# Densities of states near the Fermi level for a set of crystals of space group Immm

In the table below are the densities of states near the Fermi level of 12 crystals of space group Immm. These values were not taken from elsewhere but calculated by us with PBEsol in CP2K. All calculations start from structures that had previously been relaxed with r2SCAN. No calculation stands behind the mean atomic mass, which we obtained from the formula of each crystal.

| crystal | mean atomic mass (u) | DOS within 0.2 eV of the Fermi level (states/eV per atom) |
|---|---|---|
| Ba2CuO3 | 64.4 | 0.11 |
| Ba2PdO3 | 71.5 | 0.17 |
| Hf3CN2 | 95.9 | 0.25 |
| Zr3CN2 | 52.3 | 0.29 |
| Nb2NiSi2 | 60.1 | 0.29 |
| Sr3Al2Si2 | 53.3 | 0.30 |
| Nb2PtSi2 | 87.4 | 0.35 |
| Hf2Ti3N5 | 57.1 | 0.37 |
| Nb2CuSi2 | 61.1 | 0.44 |
| Ta2SiGe | 115.7 | 0.45 |
| Nb2CoSi2 | 60.2 | 0.64 |
| Y2Ni2Ge | 73.6 | 0.75 |

The density of states near the Fermi level ranges from 0.11 states/eV per atom for Ba2CuO3 up to 0.75 states/eV per atom for Y2Ni2Ge. Within this set, the density of states near the Fermi level does not follow the mean atomic mass in any recognisable way. Although the mean atomic mass of Nb2NiSi2 (60.1 u) is very close to that of Nb2CoSi2 (60.2 u), the two differ clearly in density of states near the Fermi level, with 0.29 states/eV per atom against 0.64 states/eV per atom.